## Calculated density of states near the Fermi level and substitution energy of gallium-doped crystals

We calculated density of states near the Fermi level and substitution energy for 8 gallium-doped crystals with PBE. GPAW 26.7.0 was used for all runs. The results are listed below.

| crystal | crystal structure | defect | DOS within 0.4 eV of the Fermi level (states/eV per atom) | substitution energy (eV) |
|---|---|---|---|---|
| Al2Pt | antifluorite | Ga-doped, cell of 24 atoms | 0.4 | 0.40 |
| Nb4FeSi | P4/mcc | Ga-doped, cell of 24 atoms | 1.0 | 1.01 |
| Al5W | P6_322 | Ga-doped, cell of 36 atoms | 0.2 | 0.30 |
| ZnSiAs2 | R3m | Ga-doped, cell of 28 atoms | 0.2 | −0.12 |
| Ge | R-3 | Ga-doped, cell of 32 atoms | 0.2 | 0.10 |
| ZnAl4Pd | I422 | Ga-doped, cell of 24 atoms | 0.3 | 0.14 |
| Mo3Si | Pm-3n | Ga-doped, cell of 32 atoms | 0.5 | 0.54 |
| AlNi | CsCl type | Ga-doped, cell of 32 atoms | 0.4 | 0.59 |

Splitting the table, the 3 crystals that contain silicon average 0.6 states/eV per atom in density of states near the Fermi level. The others average 0.3 states/eV per atom. Where the substitution energy is higher, the density of states near the Fermi level is mostly higher too. Compare Ga-doped Al5W with Ga-doped ZnAl4Pd. The substitution energy is 0.30 eV for Ga-doped Al5W and 0.14 eV for Ga-doped ZnAl4Pd. The density of states near the Fermi level is 0.2 states/eV per atom for Ga-doped Al5W and 0.3 states/eV per atom for Ga-doped ZnAl4Pd, so Ga-doped Al5W has the lower density of states near the Fermi level despite its higher substitution energy.

The energies below are for neutral defects, with atoms exchanged with the pure elements.